**Calculated band gaps of crystals of space group R3m**

The band gaps given here for 8 crystals of space group R3m were calculated, with DD-RSH-CAM as the method and VASP as the code. The relaxation of the structures was carried out with r2SCAN, before the calculations reported here. No calculation was needed for the mean atomic mass, which is given by the formula.

```
crystal   band gap (eV)  mean atomic mass (u)
LiAlO2            5.957                    16
ZnBeS2            4.415                    35
MgZnS2            4.670                    38
InGaZnO4          4.287                    45
BaTiO3            5.071                    47
In2O3             2.701                    56
In4AsP3           1.006                    78
InPbAsSe          0.843                   119
```

As a rule, the mean atomic mass tends to be lower where the band gap is larger. Compare BaTiO3 and ZnBeS2: BaTiO3 has a larger band gap, 5.071 eV against 4.415 eV, and still its mean atomic mass of 47 u is higher than the 35 u of ZnBeS2. If we take only the 4 crystals that contain indium, the mean band gap is 2.209 eV, compared with 5.028 eV for the remaining ones. Of all entries, LiAlO2 has the largest band gap (5.957 eV), while InPbAsSe has the smallest (0.843 eV).